The entries of the following table give the minimum optical phonon frequency, formation energy and effective electron mass of 17 crystals that contain chlorine, as computed with PBE in the unnamed plane-wave code.

```
crystal	min. optical phonon at Γ (cm⁻¹)	formation energy (eV/atom)	electron mass (mₑ)
Zn2BrCl3 (P-6m2)	-26	-0.87	0.225
Cd2BrCl3 (P-6m2)	-30	-0.93	0.244
CdPb2Cl6 (I4/mmm)	-48	-1.00	0.357
Cs2Rb2BrCl3 (P4mm)	28	-1.91	0.360
Mg2BrCl3 (P-6m2)	48	-1.62	0.371
Li3AgBrCl3 (I4mm)	44	-1.43	0.396
Cs2BrCl (R-3m)	42	-1.95	0.405
ZnPb2Cl6 (I4/mmm)	-70	-1.03	0.429
Sr2CaCl6 (I4/mmm)	-59	-2.30	0.437
Ba2CaCl6 (I4/mmm)	-42	-2.43	0.444
Pb2BrClF2 (P4mm)	26	-1.76	0.456
LiGaAsCl (I2_12_12_1)	49	-0.75	0.528
CsTlPtBr3Cl3 (R3m)	11	-0.99	0.745
CsKPtBr3Cl3 (R3m)	12	-1.20	0.755
CaPb2Cl6 (I4/mmm)	-50	-1.46	0.765
CsCuAuCl3 (Ama2)	19	-0.87	1.123
Li2BiAsCl12 (P-1)	-43	-0.78	1.271
```

The two ends of the range in minimum optical phonon frequency are marked by LiGaAsCl, with 49 cm⁻¹, and by ZnPb2Cl6, with -70 cm⁻¹. Here the minimum optical phonon frequency varies without any evident dependence on the effective electron mass. Comparing CsKPtBr3Cl3 with CaPb2Cl6 is instructive here: their effective electron mass differs only slightly, 0.755 mₑ against 0.765 mₑ, while their minimum optical phonon frequency is clearly different, 12 cm⁻¹ against -50 cm⁻¹.

Where the table gives a phonon frequency below zero, this is an imaginary frequency rather than a real one. It tells us that the structure, as given, is not stable.